Calculated formation energy and maximum atomic spin moment of crystals that contain phosphorus

This table gives calculated values of the formation energy and maximum atomic spin moment for 9 crystals that contain phosphorus. The calculations were carried out with PBE in VASP.

| crystal | structure | formation energy (eV/atom) | max. spin moment of an atom (μB) |
|---|---|---|---|
| Ba2Ni3P4 | Ibam | −0.753 | 0.0 |
| Zr4Fe4Si5P2 | I4/mmm | −0.781 | 0.0 |
| HfVP2 | Imm2 | −0.921 | 0.4 |
| Co5B2P | I4/mcm | −0.363 | 0.6 |
| MgVAsP | P-6m2 | −0.434 | 0.8 |
| V7Ru6P8 | P6/m | −0.291 | 0.9 |
| La6Cr6P17 | Fmm2 | −0.678 | 2.9 |
| Mn2Au2P | Cccm | −0.025 | 3.5 |
| Mn6Ni16P7 | Fm-3m | −0.425 | 3.5 |

In this set, Mn2Au2P stands at the top in formation energy, with −0.025 eV/atom, and HfVP2 at the bottom, with −0.921 eV/atom. In general, the formation energy is higher where the maximum atomic spin moment is larger, with some exceptions. Not every pair follows this rule. With 2.9 μB against 0.6 μB, La6Cr6P17 has a larger maximum atomic spin moment than Co5B2P, but its formation energy is lower: −0.678 eV/atom compared with −0.363 eV/atom.